Results for crystals that contain yttrium: Young's modulus and band gap

This section reports calculated values of the Young's modulus and band gap for 13 crystals that contain yttrium. All calculations were carried out in VASP at the PBEsol level.

| crystal | Young's modulus (GPa) | band gap (eV) |
|---|---|---|
| YGaO3 (R3c) | 178.1 | 3.787 |
| RbYO2 (R-3m) | 129.1 | 3.573 |
| LuY2ScO6 (P-6m2) | 178.3 | 3.031 |
| YAlO3 (cubic perovskite) | 362.0 | 2.800 |
| Na3CaYSe4 (P-43m) | 25.8 | 2.455 |
| YScC3N6 (Cm) | 129.8 | 2.006 |
| CaY4CdSe8 (F-43m) | 35.4 | 1.202 |
| YSc2GaN4 (Pmmm) | 290.8 | 0.454 |
| Y2AlInN4 (P-4m2) | 117.7 | 0.180 |
| YSc3Ni4Bi4 (P-43m) | 145.6 | 0.175 |
| YScN2 (I4_1/amd) | 331.5 | 0.000 |
| Y2ScN3 (Immm) | 323.2 | 0.000 |
| Y3ScP4 (Pm-3m) | 154.8 | 0.000 |

The Young's modulus ranges from 25.8 GPa for Na3CaYSe4 to 362.0 GPa for YAlO3. The Young's modulus and the band gap do not appear to be related in any systematic way for these crystals. A similar Young's modulus does not imply a similar band gap. For RbYO2 and YScC3N6, the Young's modulus is 129.1 GPa and 129.8 GPa, respectively, while the band gap is 3.573 eV and 2.006 eV.